# Minimum direct gaps for a set of crystals of space group Fm-3m

Listed here are 14 crystals of space group Fm-3m together with their minimum direct gaps. The calculations used PBE0@PBE as implemented in GPAW 26.7.0. Geometries come from a prior relaxation with r2SCAN. Mean atomic masses come straight from the formulas, not from the calculations.

```
crystal     mean atomic mass (u)  minimum direct gap (eV)
K2TeBr6                    76.14                     3.53
Tl2AgBiCl6                 93.83                     3.98
K2SnBr6                    75.15                     2.99
Cs2LiLaF6                  52.57                    10.28
Rb2KInF6                   43.88                     8.58
K2PtBr6                    83.63                     2.81
Ba2ZrPbO6                  66.91                     4.71
Rb2SnCl6                   55.82                     4.63
Rb2TeI6                   117.77                     2.87
KLi2InF6                   28.18                     7.47
KNa2InF6                   31.39                     7.59
Tl2SiF6                    61.20                     6.75
Cs2LiLaI6                 117.31                     5.07
ZrHfPb2O6                  78.01                     4.19
```

As a rule, the entries with a higher mean atomic mass are those with a smaller minimum direct gap. Cs2LiLaI6 and K2SnBr6 go against this: Cs2LiLaI6 has the higher mean atomic mass of the two (117.31 u against 75.15 u), yet its minimum direct gap is larger, 5.07 eV against 2.99 eV. The minimum direct gap is largest for Cs2LiLaF6 and smallest for K2PtBr6, at 10.28 eV and 2.81 eV respectively. Averaged over the 5 crystals that contain fluorine, the minimum direct gap is 8.13 eV. The remaining crystals average 3.86 eV.